The table below lists the density and shear modulus of 15 crystals that contain oxygen, all calculated with SevenNet-0 in SevenNet 0.13.0.

\begin{tabular}{lrr}
\hline
crystal & density (g/cm³) & shear modulus (GPa) \\
\hline
SiGe2SnO8 (P2/m) & 5.82 & 116.90 \\
ZnCd3O4 (P-43m) & 6.14 & 23.36 \\
Ba2NbO4 (I4/mmm) & 6.10 & 39.72 \\
MgAl2O4 (spinel) & 3.46 & 87.67 \\
Zn3In2GeO8 (Cm) & 6.05 & 47.25 \\
BaZr2PbO6 (Pmm2) & 6.73 & 62.41 \\
Ca2TiNbO6 (P4/mmm) & 4.19 & 71.18 \\
Sr4IrRuO8 (C2/m) & 6.44 & 40.14 \\
Zn2SiO4 (Pbam) & 5.56 & 53.33 \\
Zn2Al3InO8 (R-3m) & 5.07 & 75.90 \\
NaInO (P4/mmm) & 4.90 & 25.89 \\
Mg2Zn5O7 (Cm) & 4.67 & 40.04 \\
Ba2LiScO4 (P4/mmm) & 4.57 & 38.57 \\
BaCa3O (Pm-3m) & 3.10 & 8.78 \\
Nb3SbO10 (Cm) & 4.48 & 28.18 \\
\hline
\end{tabular}

The densities and shear moduli listed here do not follow each other in any evident way. The densities range from 3.10 g/cm³ for BaCa3O to 6.73 g/cm³ for BaZr2PbO6.